# Surface energy and mean nearest-neighbour distance in a set of films with (110) faces

The surface energy and mean nearest-neighbour distance shown below were not measured but calculated, with MEAM in LAMMPS 22 Jul 2025, for 16 films with (110) faces.

```
crystal	crystal structure	film	surface energy (J/m²)	mean nearest-neighbour distance (Å)
CoCu2(110)	fluorite	7.8 Å	0.9	2.430
Cu(110)	fcc	14.2 Å	1.4	2.506
Al2CoNi(110)	P4/mmm	8.0 Å	1.5	2.421
Ni3Pd(110)	Pmmm	8.3 Å	1.5	2.507
NiCu(110)	P4/mmm	12.2 Å	1.6	2.493
Pd8Mo(110)	I4/mmm	5.8 Å	1.7	2.730
Pd(110)	fcc	16.4 Å	1.7	2.704
CuPt(110)	P4/mmm	5.9 Å	2.0	2.623
Co(110)	fcc	8.7 Å	2.1	2.422
Fe2CoNi(110)	P4/mmm	6.1 Å	2.1	2.435
Pt(110)	fcc	9.8 Å	2.2	2.679
FeCo(110)	CsCl type	4.0 Å	2.4	2.420
TiCo(110)	CsCl type	8.4 Å	2.7	2.500
AlN(110)	rock salt	17.2 Å	2.7	2.016
Rh(110)	fcc	6.7 Å	2.9	2.682
W(110)	bcc	6.7 Å	3.4	2.692
```

If we sort the table by mean nearest-neighbour distance, Pd8Mo(110) comes out on top with 2.730 Å, and AlN(110) sits at the bottom with 2.016 Å. Knowing the mean nearest-neighbour distance of a crystal in this table does not tell us much about its surface energy, since the two show no clear relation here. Two crystals can be alike in one property and quite different in another. CoCu2(110) and Co(110) have nearly the same mean nearest-neighbour distance, 2.430 Å and 2.422 Å, but their surface energy differs clearly, at 0.9 J/m² and 2.1 J/m².